The table lists 7 films with (110) faces that contain nitrogen together with their surface energy and electron affinity, as calculated with LDA in GPAW.

| crystal | crystal structure | film | surface energy (J/m²) | electron affinity (eV) |
|---|---|---|---|---|
| InAlN2(110) | I-42d | 9.9 Å | 2.112 | 4.50 |
| Si2N2O(110) | Cmc2_1 | 18.7 Å | 2.082 | 3.20 |
| CuPN2(110) | I-42d | 7.7 Å | 1.972 | 4.49 |
| LuYN2(110) | P4/mmm | 4.7 Å | 1.290 | 2.72 |
| Sc2InN3(110) | I4/mmm | 4.5 Å | 1.250 | 3.18 |
| ScInN2(110) | P4/mmm | 11.3 Å | 1.189 | 3.94 |
| LaLuN2(110) | P4/mmm | 5.0 Å | 0.637 | 2.43 |

The electron affinity is largest for InAlN2(110) and smallest for LaLuN2(110), with values of 4.50 eV and 2.43 eV. On the whole, the surface energy follows the electron affinity upward, although some crystals may not fit the trend.

The trend does not hold for ScInN2(110) compared with LuYN2(110). With 3.94 eV against 2.72 eV, ScInN2(110) has the larger electron affinity, but its surface energy of 1.189 J/m² is lower than that of LuYN2(110), which is 1.290 J/m². The electron affinity barely separates Si2N2O(110) from Sc2InN3(110), at 3.20 eV and 3.18 eV, while the surface energy does, at 2.082 J/m² and 1.250 J/m².